The minimum direct gap, ionisation energy and electron affinity of 10 sheets that contain chlorine were calculated with PBE+D3(BJ) in the unnamed code and are listed below.

| crystal | form | minimum direct gap (eV) | ionisation energy (eV) | electron affinity (eV) |
|---|---|---|---|---|
| MgCl2 | 2 layers | 5.948 | 8.20 | 2.29 |
| AlCl3 | 4 layers | 5.265 | 7.77 | 2.58 |
| LuYCl6 | 4 layers | 4.774 | 8.13 | 3.40 |
| MgCdCl4 | single layer | 4.252 | 7.92 | 3.70 |
| LiBiBr2Cl2 | 2 layers | 3.108 | 6.79 | 3.97 |
| GaTeCl | 2 layers | 2.269 | 6.48 | 4.26 |
| Re3Se4Cl | 2 layers | 1.291 | 6.26 | 5.15 |
| Zr2TiSnN4Cl4 | single layer | 1.389 | 6.61 | 5.22 |
| PdPtCl4 | 2 layers | 1.103 | 6.30 | 5.23 |
| NaNbCl6 | 2 layers | 2.288 | 7.64 | 5.35 |

Electron affinity and minimum direct gap mostly run opposite: a larger electron affinity usually means a smaller minimum direct gap. NaNbCl6 and Re3Se4Cl go against this. NaNbCl6 has the larger electron affinity (5.35 eV against 5.15 eV), yet its minimum direct gap is larger: 2.288 eV against 1.291 eV.